**Calculated minimum direct gaps of crystals that contain arsenic**

Using Elk at the PBEsol level, we have calculated the minimum direct gaps of 12 crystals that contain arsenic. The results are collected in the table below. Prior to these calculations, all structures were relaxed using PBE. Unlike the other columns, the mean atomic mass is determined by the formula and not by calculation.

```
crystal       structure  minimum direct gap (eV)  mean atomic mass (u)
Al4SbAs3          P-43m                      0.7                    57
Ga4As3P           P-43m                      0.4                    67
V2MnCoAs2           R3m                      0.2                    61
LiBeAs           P4/nmm                      1.3                    30
Al4As3P           P-43m                      1.3                    45
CaMgAsBr           Pmm2                      1.2                    55
BAs         zinc blende                      3.2                    43
Ga3BAs4           P-43m                      0.5                    65
AlAs        zinc blende                      1.7                    51
LiMgAs     half-Heusler                      1.5                    35
AlInAsP            Pmm2                      0.8                    62
CdSiAs2           I-42d                      0.3                    73
```

The minimum direct gap is largest for BAs, at 3.2 eV, and smallest for V2MnCoAs2, at 0.2 eV. A larger minimum direct gap is, for the most part, accompanied by a lower mean atomic mass. One exception is AlAs relative to LiBeAs. The minimum direct gap is 1.7 eV for AlAs and 1.3 eV for LiBeAs, but the mean atomic mass of AlAs, 51 u, is higher than the 30 u of LiBeAs. The tendency is broken too by Ga4As3P relative to V2MnCoAs2: despite the larger minimum direct gap of Ga4As3P (0.4 eV, against 0.2 eV for V2MnCoAs2), the mean atomic mass of Ga4As3P (67 u) is higher than that of V2MnCoAs2 (61 u).